Computed mean nearest-neighbour distance and band gap of crystals of space group P2_1/m that contain iodine

Calculated here with PBE+D3(BJ) in GPAW 26.7.0: mean nearest-neighbour distance and band gap of 6 crystals of space group P2_1/m that contain iodine, one row per crystal. For reference, the mean atomic mass is read off the formula rather than calculated. Band gaps from PBE+D3(BJ) typically fall short of measured values.

| crystal | mean nearest-neighbour distance (Å) | band gap (eV) | mean atomic mass (u) |
|---|---|---|---|
| BiSbSe2I2 | 2.866 | 1.255 | 124 |
| MgHgI4 | 2.774 | 1.659 | 122 |
| MgCdI4 | 2.763 | 2.445 | 107 |
| SbSI | 2.720 | 1.319 | 94 |
| CuAgI2 | 2.702 | 1.118 | 106 |
| LiAlI4 | 2.574 | 1.513 | 90 |

- BiSbSe2I2 has the largest mean nearest-neighbour distance of the set, 2.866 Å, while the smallest mean nearest-neighbour distance is that of LiAlI4, 2.574 Å.
- On the whole, mean nearest-neighbour distance and mean atomic mass rise together. Where the mean nearest-neighbour distance is larger, the mean atomic mass is mostly higher too.
- An exception is SbSI against CuAgI2. Its mean nearest-neighbour distance is larger (2.720 Å against 2.702 Å), yet its mean atomic mass is lower (94 u against 106 u).